### Formation energy, band gap and density of crystals of space group I-4m2 that contain arsenic, calculated values

The table below lists the formation energy, band gap and density of 6 crystals of space group I-4m2 that contain arsenic. I calculated all values with AM05 in SIESTA 5.4.2.

\begin{tabular}{lrrr}
\hline
crystal & formation energy (eV/atom) & band gap (eV) & density (g/cm³) \\
\hline
B3Sb2As & 0.2903 & 0.805 & 5.83 \\
In3Sb2As & -0.1249 & 0.000 & 5.53 \\
Ga5Sb4As & -0.1653 & 0.000 & 5.39 \\
Al3Sb2As & -0.1750 & 0.966 & 4.04 \\
Ga3Sb2As & -0.1834 & 0.000 & 5.37 \\
Ga5AsP4 & -0.3830 & 1.476 & 4.32 \\
\hline
\end{tabular}

Crystals with a higher formation energy mostly have a higher density as well. One counterexample is Al3Sb2As compared with Ga3Sb2As. Its formation energy is higher (-0.1750 eV/atom versus -0.1834 eV/atom), while its density is lower (4.04 g/cm³ versus 5.37 g/cm³). When I follow one element down its group, the density does not move consistently up or down: B3Sb2As 5.83 g/cm³, Al3Sb2As 4.04 g/cm³, Ga3Sb2As 5.37 g/cm³, In3Sb2As 5.53 g/cm³.